For 10 crystals of three elements we list here the band gaps, which were obtained from calculations with r2SCAN+rVV10, carried out in VASP 6.6.1. The geometries on which these values rest were obtained earlier by relaxation with r2SCAN+D3(BJ). Unlike the other columns, the mean atomic mass requires no calculation of this kind, since it is fixed by the formula alone.

| crystal | structure | mean atomic mass (u) | band gap (eV) |
|---|---|---|---|
| B2AsN | C2 | 27.6 | 1.8 |
| ZrSn3S8 | P-3m1 | 58.7 | 0.9 |
| Cu2WS4 | I-42m | 62.7 | 1.6 |
| CdSe4S | Pmn2_1 | 76.7 | 0.8 |
| CaHfBr6 | Pmma | 87.2 | 1.4 |
| Ti2Te3Se3 | Pm | 89.4 | 0.0 |
| Zr4Te5S3 | Cm | 91.6 | 0.0 |
| W2Se3S | P-6m2 | 106.1 | 0.6 |
| In3SbTe6 | R3m | 123.2 | 0.0 |
| Bi3SbTe6 | R3m | 151.4 | 0.5 |

- Among the 4 crystals that contain tellurium, the band gap is 0.1 eV on average, while the remaining crystals give a mean of 1.2 eV.
- The mean atomic mass broadly moves against the band gap, so that crystals whose band gap is larger tend to have a mean atomic mass that is lower.
- The tendency does not hold everywhere. Compared with Ti2Te3Se3, W2Se3S has the larger band gap (0.6 eV against 0.0 eV) but a mean atomic mass that is higher, 106.1 u against 89.4 u.